**Table of maximum atomic spin moment and gap between filled and empty levels for point defects in crystals that contain nitrogen**

Listed below are 9 point defects in crystals that contain nitrogen together with their maximum atomic spin moment and gap between filled and empty levels, as obtained from calculations with HSEsol in the unnamed plane-wave code. The underlying structures are those obtained from an earlier relaxation with PBE.

```
crystal	crystal structure	defect	max. spin moment of an atom (μB)	gap between filled and empty levels (eV)
Al3Ga2InN6	P1	Mn-doped, cell of 36 atoms	3.265	1.61
Sn3N4	P6_3/m	C-doped, cell of 28 atoms	0.547	1.16
Sc3AlGa2N6	Cm	C-doped, cell of 36 atoms	0.393	1.16
ScIn2N3	Cmc2_1	Sc vacancy, cell of 23 atoms	0.655	0.69
ScGaN2	P-4m2	N vacancy, cell of 31 atoms	0.060	0.55
AlGa5N6	Cm	Ga vacancy (site 4 of 5), cell of 23 atoms	0.567	0.51
YAlGaN3	Cm	Zn-doped, cell of 36 atoms	0.379	0.43
GaN	wurtzite	Ga-on-N antisite, +0.75% biaxial strain in the (0001) plane, cell of 36 atoms	0.232	0.28
Si3Ge2SnN8	Pm	Al-doped, cell of 42 atoms	0.228	0.00
```

- In general, the maximum atomic spin moment is larger where the gap between filled and empty levels is larger.
- A counterexample is provided by C-doped Sc3AlGa2N6 and the Ga vacancy in AlGa5N6. The former has the larger gap between filled and empty levels, 1.16 eV as opposed to 0.51 eV, but the smaller maximum atomic spin moment, 0.393 μB as opposed to 0.567 μB.
- Another case of this kind concerns the N vacancy in ScGaN2 and Zn-doped YAlGaN3. The gap between filled and empty levels of the N vacancy in ScGaN2, at 0.55 eV, is larger than the 0.43 eV found for Zn-doped YAlGaN3. Nevertheless, its maximum atomic spin moment is smaller, with 0.060 μB compared with 0.379 μB.
- Among the entries, Mn-doped Al3Ga2InN6 has the largest gap between filled and empty levels, at 1.61 eV, and Al-doped Si3Ge2SnN8 has the smallest gap between filled and empty levels, at 0.00 eV.